# Table of band gaps for crystals that contain caesium

The calculations used rSCAN as implemented in GPAW 26.7.0. They were carried out for 13 crystals that contain caesium. The table gives the resulting band gaps. Each crystal structure was first relaxed with r2SCAN. The present values were calculated afterwards. The mean atomic mass depends only on the formula. It is not an output of the calculations.

| crystal | mean atomic mass (u) | band gap (eV) |
|---|---|---|
| CsSbO3 (cubic perovskite) | 60.53 | 0.000 |
| CsHgBr3 (cubic perovskite) | 114.64 | 0.000 |
| CsSnBr3 (cubic perovskite) | 98.27 | 0.625 |
| CsBiTe2 (R-3m) | 149.27 | 1.284 |
| CsGeI2Br (Pmmm) | 107.85 | 1.755 |
| CsSnI2Br (Pmmm) | 117.06 | 1.803 |
| Cs2Ca2AsP (P4mm) | 75.31 | 1.917 |
| Cs4Ca4SbAs2P (I4mm) | 82.88 | 1.984 |
| Cs3AuS (P6_3/mmc) | 125.55 | 2.002 |
| CsPbBr2Cl (P4/mmm) | 107.07 | 2.005 |
| CsPbI3 (Pnma) | 144.16 | 2.822 |
| Cs2CdCl4 (I4/mmm) | 74.29 | 3.771 |
| Cs2LiBiCl6 (Fm-3m) | 69.44 | 4.003 |

- Sorting the crystals by mean atomic mass does not put them in any clear order of band gap.
- Cs2Ca2AsP and Cs2CdCl4 are close in mean atomic mass, with 75.31 u and 74.29 u. They are far apart in band gap, with 1.917 eV and 3.771 eV.
- The mean band gap is 3.260 eV for the 3 crystals that contain chlorine. For the rest it is 1.419 eV.